# A table of density and volume per atom for crystals that contain oxygen

For 12 crystals that contain oxygen, the density and volume per atom given below were calculated with PBE in VASP. The mean atomic mass requires no calculation, since the formula alone fixes it.

| crystal | mean atomic mass (u) | density (g/cm³) | volume per atom (Å³) |
|---|---|---|---|
| NaLiVO2 (Cm) | 22.57 | 3.00 | 12.503 |
| Li2MgMn3O8 (R-3m) | 23.64 | 3.89 | 10.081 |
| ZrTi2SiO8 (P-1) | 28.59 | 4.49 | 10.562 |
| LiZr2AlO6 (Pmm2) | 31.24 | 3.94 | 13.175 |
| LiCo7O8 (R-3m) | 34.22 | 6.15 | 9.234 |
| NbV2MoO8 (Pmmm) | 34.89 | 5.27 | 10.990 |
| Na3InO2 (Pmmm) | 35.96 | 3.32 | 17.984 |
| SrZrTiSnO6 (F-43m) | 44.14 | 5.49 | 13.344 |
| Ba2NbAlO6 (Pmm2) | 49.05 | 6.20 | 13.133 |
| ZnIn2O4 (R3m) | 51.29 | 6.25 | 13.626 |
| LuClO (P4/nmm) | 75.47 | 6.50 | 19.134 |
| InPb2BiO6 (Fm-3m) | 83.42 | 9.15 | 15.144 |

Crystals with a higher mean atomic mass tend to have a larger volume per atom as well. The trend does not hold for LiCo7O8 relative to NaLiVO2. The mean atomic mass is higher for LiCo7O8 (34.22 u) than for NaLiVO2 (22.57 u), while the volume per atom is smaller for LiCo7O8 (9.234 Å³) than for NaLiVO2 (12.503 Å³).

A further exception is NbV2MoO8, which has a higher mean atomic mass than LiZr2AlO6 (34.89 u against 31.24 u) but a smaller volume per atom (10.990 Å³ against 13.175 Å³). No crystal in the table exceeds LuClO in volume per atom, at 19.134 Å³, and none falls below LiCo7O8, at 9.234 Å³. Splitting the table into the 3 crystals that contain indium and the rest gives a mean volume per atom of 15.585 Å³ for the first group and 12.462 Å³ for the second.